For 9 crystals that contain hafnium, the density and volume per atom were calculated with HISS, using the unnamed plane-wave code, and are listed below. The mean atomic mass is taken from the formula, not calculated.

```
crystal    structure  mean atomic mass (u)  density (g/cm³)  volume per atom (Å³)
Hf6Ta         I4/mmm                 178.8             13.3                  22.3
HfGeSe4       I4_1/a                  94.5              7.0                  22.3
Hf5Se4          I4/m                 134.3             10.6                  21.1
Hf3TaSiGe       Aem2                 136.2             12.5                  18.0
HfS        NiAs type                 105.3             10.4                  16.7
HfTiSi3Ge         C2                  63.9              7.0                  15.2
HfSnO4          Cmmm                  60.2              8.2                  12.1
HfZnN2          P3m1                  68.0              9.4                  12.0
Hf2SiGeO8      I-4m2                  48.8              7.3                  11.1
```

Crystals with a larger volume per atom tend to have a higher mean atomic mass. The tendency does not hold for HfGeSe4 compared with Hf3TaSiGe. Although the volume per atom of HfGeSe4 is larger, at 22.3 Å³ against 18.0 Å³, its mean atomic mass of 94.5 u is lower than the 136.2 u of Hf3TaSiGe.